Here we have 9 point defects in crystals that contain hafnium. For each one the table gives the gap between filled and empty levels and defect formation energy. These are calculated values, from PBE runs in Quantum ESPRESSO 7.5.

```
crystal    crystal structure                                             defect  gap between filled and empty levels (eV)  defect formation energy (eV)
HfGeO4                  Cmmm                   O interstitial, cell of 25 atoms                                     2.232                          1.46
Zr2HfTiO8                 Pm                  Li interstitial, cell of 25 atoms                                     0.110                          0.47
HfTiS4                     –         Hf-on-Ti antisite, sheet, cell of 36 atoms                                     0.536                         -0.86
HfSi2SnO8               Cmm2          O vacancy (site 4 of 4), cell of 23 atoms                                     1.438                          5.42
HfPdSi                  Pnma                       Si vacancy, cell of 23 atoms                                     0.000                          3.18
HfSn3S8                 R-3m         S vacancy (next to 3 Sn), cell of 23 atoms                                     0.396                          0.95
ZrHfSi2O8              I-4m2  Zr-on-Si antisite (site 2 of 2), cell of 36 atoms                                     4.673                          1.30
ZrHf2TiO8              I-42m                       Hf vacancy, cell of 23 atoms                                     0.350                         14.72
HfTiO4               P-42_1m                   O interstitial, cell of 25 atoms                                     2.612                          1.52
```

Look at the defect formation energy and gap between filled and empty levels columns side by side. No clear trend appears in this set. In this set, the Hf vacancy in ZrHf2TiO8 has the highest defect formation energy: 14.72 eV. The Hf-on-Ti antisite in HfTiS4 lies at the other end, with -0.86 eV.

Each defect is neutral. The energy counts atoms as taken from or given to the pure elements.